A table of density and volume per atom for crystals of two elements

Using PBE as implemented in VASP, we computed the density and volume per atom of 7 crystals of two elements, and the table shows them side by side. No calculation is behind the mean atomic mass. The formula of each crystal determines it.

```json
[
  {"crystal": "LiF (P6_222)", "mean atomic mass (u)": 12.97, "density (g/cm³)": 2.3, "volume per atom (Å³)": 9.2},
  {"crystal": "Co2F (antifluorite)", "mean atomic mass (u)": 45.62, "density (g/cm³)": 6.1, "volume per atom (Å³)": 12.5},
  {"crystal": "In2B3 (R-3m)", "mean atomic mass (u)": 52.41, "density (g/cm³)": 6.6, "volume per atom (Å³)": 13.1},
  {"crystal": "AlCu2 (P-6m2)", "mean atomic mass (u)": 51.36, "density (g/cm³)": 6.4, "volume per atom (Å³)": 13.2},
  {"crystal": "W3N (Cu3Au type)", "mean atomic mass (u)": 141.38, "density (g/cm³)": 16.2, "volume per atom (Å³)": 14.5},
  {"crystal": "WF3 (P4mm)", "mean atomic mass (u)": 60.21, "density (g/cm³)": 5.6, "volume per atom (Å³)": 18.0},
  {"crystal": "TiTe2 (P4/mmm)", "mean atomic mass (u)": 101.02, "density (g/cm³)": 5.3, "volume per atom (Å³)": 31.9}
]
```

At the top stands TiTe2, whose volume per atom of 31.9 Å³ is the largest in the table. At the other end lies LiF, at 9.2 Å³. Sorting the table by volume per atom reveals a broad trend: crystals with a larger volume per atom mostly have a higher mean atomic mass too. One pair that goes against it is AlCu2 and In2B3. Although AlCu2 has the larger volume per atom, 13.2 Å³ compared with 13.1 Å³, its mean atomic mass of 51.36 u is lower than the 52.41 u of In2B3. Volumes calculated with PBE tend to be slightly larger than measured ones, which makes the densities slightly too low.